### Results for films with (100) faces: work function and surface energy

We calculated the work function and surface energy of 15 films with (100) faces with r2SCAN, using VASP 6.6.1. The results are collected in the table.

| crystal | crystal structure | film | work function (eV) | surface energy (J/m²) |
|---|---|---|---|---|
| ThOs2Si2(100) | I4/mmm | 4.2 Å | 4.732 | 2.42 |
| Nb7Ru(100) | I4/mmm | 6.9 Å | 4.586 | 2.46 |
| Ti2PdPtSi2(100) | Pmn2_1 | 7.6 Å | 4.556 | 2.37 |
| Ga2AgAsSe2(100) | I-4m2 | 8.0 Å | 4.549 | 0.48 |
| TaW2Mo2(100) | C2/m | 19.4 Å | 4.346 | 3.66 |
| NbAsP(100) | C2/m | 4.0 Å | 4.330 | 1.92 |
| InPd2(100) | Pnma | 8.4 Å | 4.277 | 1.26 |
| RuMo(100) | C2 | 10.5 Å | 4.271 | 2.84 |
| Ta3WN4(100) | Imm2 | 4.4 Å | 4.233 | 3.15 |
| ThRh2Si2(100) | I4/mmm | 6.1 Å | 4.109 | 1.99 |
| In2Ag(100) | I4/mcm | 13.6 Å | 4.105 | 0.65 |
| ThSb2(100) | P4/nmm | 6.5 Å | 4.102 | 1.10 |
| Nb3Al8(100) | C2/m | 9.2 Å | 4.010 | 2.02 |
| Zr2Sb(100) | I4/mmm | 8.2 Å | 3.704 | 1.56 |
| Zr2HfTi3N6(100) | C2/m | 14.0 Å | 2.663 | 2.64 |

The work function ranged from 2.663 eV for Zr2HfTi3N6(100) to 4.732 eV for ThOs2Si2(100). We found no clear connection between the surface energy and the work function of these crystals.